In this example we computed the density, formation energy and mean nearest-neighbour distance of 11 crystals of space group C2. Every calculation used r2SCAN and was run in VASP.

```
crystal        density (g/cm³)  formation energy (eV/atom)  mean nearest-neighbour distance (Å)
Al2GaIn2Sb4As             5.05                       −0.27                                 2.66
ZrTiSi2Ge2                5.82                       −0.45                                 2.64
TaNb5Al4Mo6               8.50                       −0.26                                 2.60
AlGa3Ru2                  8.73                       −0.53                                 2.56
Rb4Ni3Pd3S8               4.26                       −0.88                                 2.52
Ag2HgSnSe2S2              5.96                       −0.29                                 2.52
Na2TaNbO6                 5.14                       −2.80                                 2.04
Zr2HfTiS2O6               4.75                       −2.93                                 2.02
Ta2Pb3O8                  9.25                       −2.22                                 1.99
Ta3NbGa4O16               7.60                       −2.69                                 1.93
Sc3InB2N6                 3.90                       −0.90                                 1.74
```

The formation energy was highest for TaNb5Al4Mo6 at −0.26 eV/atom and lowest for Zr2HfTiS2O6 at −2.93 eV/atom. As a rule, a larger mean nearest-neighbour distance went along with a higher formation energy in this table. The rule was a tendency, and it had exceptions. The trend breaks for Na2TaNbO6 and Sc3InB2N6. Although the mean nearest-neighbour distance of Na2TaNbO6 is larger (2.04 Å, compared with 1.74 Å for Sc3InB2N6), the formation energy of Na2TaNbO6 is lower (−2.80 eV/atom, compared with −0.90 eV/atom). Zr2HfTiS2O6 was also an exception: its mean nearest-neighbour distance was larger than that of Ta3NbGa4O16 (2.02 Å against 1.93 Å), yet its formation energy was lower (−2.93 eV/atom against −2.69 eV/atom). These results did not show whether each of the crystals can be made in practice, and some of them exist only on paper.